### Crystals of space group P2/m that contain antimony and their lattice parameter b, density and lattice parameter a

The table below lists the lattice parameter b, density and lattice parameter a of 6 crystals of space group P2/m that contain antimony, all calculated with r2SCAN in the unnamed code.

```
crystal       b (Å)  density (g/cm³)  a (Å)
BaSrCd4Sb4    4.788            6.065   8.02
BaCaCd4Sb4    4.758            5.984   7.92
BaMgCd4Sb4    4.710            6.099   7.86
Li2YSbTe4     4.340            5.274   7.49
Li2YSbTe2Se2  4.217            5.022   7.22
Li2YSbSe4     4.052            4.823   6.91
```

The density spans from 4.823 g/cm³ for Li2YSbSe4 up to 6.099 g/cm³ for BaMgCd4Sb4. If we compare the lattice parameter a with the density, we find that the two rise together for the most part. The tendency does not always hold. For BaSrCd4Sb4 the lattice parameter a is 8.02 Å, for BaMgCd4Sb4 it is 7.86 Å. The density of BaSrCd4Sb4 is 6.065 g/cm³, which is lower than the 6.099 g/cm³ of BaMgCd4Sb4. The mean density is 6.049 g/cm³ for the 3 crystals that contain cadmium and 5.040 g/cm³ for all the others.